Values of Fermi velocity and density of states near the Fermi level for 15 crystals that contain copper follow. They were calculated with rSCAN in GPAW 26.7.0. Before these calculations, each structure was relaxed with PBE. The mean atomic mass is not calculated but follows from the formula.

```
crystal   structure  mean Fermi velocity (×10⁵ m/s)  mean atomic mass (u)  DOS within 0.2 eV of the Fermi level (states/eV per atom)
CuPt      CsCl type                           3.276                129.31                                                      0.943
CuPt         P4/mmm                           4.598                129.31                                                      0.772
InCuTe2        C2/m                           5.616                108.39                                                      0.628
TiTaCuRu       P4mm                           2.814                 98.36                                                      0.518
MgCuBiBr     P4/mmm                           4.966                 94.18                                                      0.536
AlCuTe2        R-3m                           5.362                 86.43                                                      0.403
Cu2Rh        I4/mmm                           4.067                 76.67                                                      0.810
CoCu2        I4/mmm                           4.036                 62.01                                                      0.678
CoCu        WC type                           5.275                 61.24                                                      0.525
CoNiCu2        P3m1                           4.069                 61.18                                                      0.712
MgCuAsBr     P4/mmm                           4.464                 60.67                                                      0.601
TiCu        WC type                           2.883                 55.71                                                      1.118
TiCu      CsCl type                           1.940                 55.71                                                      1.910
AlCu        WC type                           8.583                 45.26                                                      0.221
Li2CuGe       F-43m                           9.466                 37.51                                                      0.257
```

- The highest density of states near the Fermi level belongs to TiCu (CsCl type), at 1.910 states/eV per atom. The lowest density of states near the Fermi level belongs to AlCu, at 0.221 states/eV per atom.
- In most cases a crystal with a higher density of states near the Fermi level has a lower Fermi velocity.
- CuPt (P4/mmm) is an exception: its density of states near the Fermi level is higher than that of TiTaCuRu (0.772 states/eV per atom against 0.518 states/eV per atom), yet its Fermi velocity is higher (4.598 ×10⁵ m/s against 2.814 ×10⁵ m/s).
- For the 3 crystals that contain titanium, the density of states near the Fermi level averages 1.182 states/eV per atom. The remaining crystals average 0.591 states/eV per atom.